Current results on density of states near the Fermi level and work function for films that contain tungsten

In this round I calculated density of states near the Fermi level and work function for 8 films that contain tungsten using SIESTA with RPBE, and I list the values here. Before these calculations, the structures had been relaxed with PBE.

```
crystal	crystal structure	film	DOS within 0.2 eV of the Fermi level (states/eV per atom)	work function (eV)
Ca2WN2(010)	C2/m	7.8 Å	0.400	2.3
WMo6(001)	C2/m	5.2 Å	1.224	3.1
NbWO4(100)	I-4m2	4.0 Å	0.443	3.6
TaWMo(110)	Fmm2	3.9 Å	1.209	3.7
Ta2WMo2(010)	Cm	9.1 Å	0.855	4.1
W4BO(100)	I-4m2	6.5 Å	0.454	4.2
WMoSi4(100)	C2/m	12.2 Å	0.455	4.3
VWO4(100)	Cmmm	13.3 Å	0.353	4.5
```

Knowing the density of states near the Fermi level of a crystal here tells me little about its work function. I split the table: the mean density of states near the Fermi level is 0.936 states/eV per atom for the 4 crystals that contain molybdenum and 0.412 states/eV per atom for the remaining ones. Among these results, VWO4(100) has the lowest density of states near the Fermi level (0.353 states/eV per atom) and WMo6(001) the highest density of states near the Fermi level (1.224 states/eV per atom).